Computed elastic constant C33, shear modulus and formation energy of some crystals of space group R3m that contain sulfur

Here we compare 6 crystals of space group R3m that contain sulfur by their elastic constant C33, shear modulus and formation energy. The values are not measured but calculated, with PBEsol in CP2K.

| crystal | C33 (GPa) | shear modulus (GPa) | formation energy (eV/atom) |
|---|---|---|---|
| GeSnTeS | 51 | 27.2 | -0.298 |
| Ge4SnTe2S3 | 53 | 23.3 | -0.267 |
| GePbTeS | 54 | 24.9 | -0.326 |
| InTlSeS | 71 | 22.9 | -0.514 |
| SnPbSeS | 81 | 32.1 | -0.523 |
| Al2CS | 170 | 60.4 | -0.450 |

By and large, the formation energy falls as the elastic constant C33 rises in this table, so that a higher elastic constant C33 usually means a lower formation energy. Not every pair fits, however. For Ge4SnTe2S3 and GeSnTeS the elastic constant C33 is 53 GPa and 51 GPa, and the formation energy is -0.267 eV/atom and -0.298 eV/atom, so the higher elastic constant C33 here goes with the higher formation energy. Of all the crystals listed, Ge4SnTe2S3 has the highest formation energy (-0.267 eV/atom) and SnPbSeS the lowest (-0.523 eV/atom).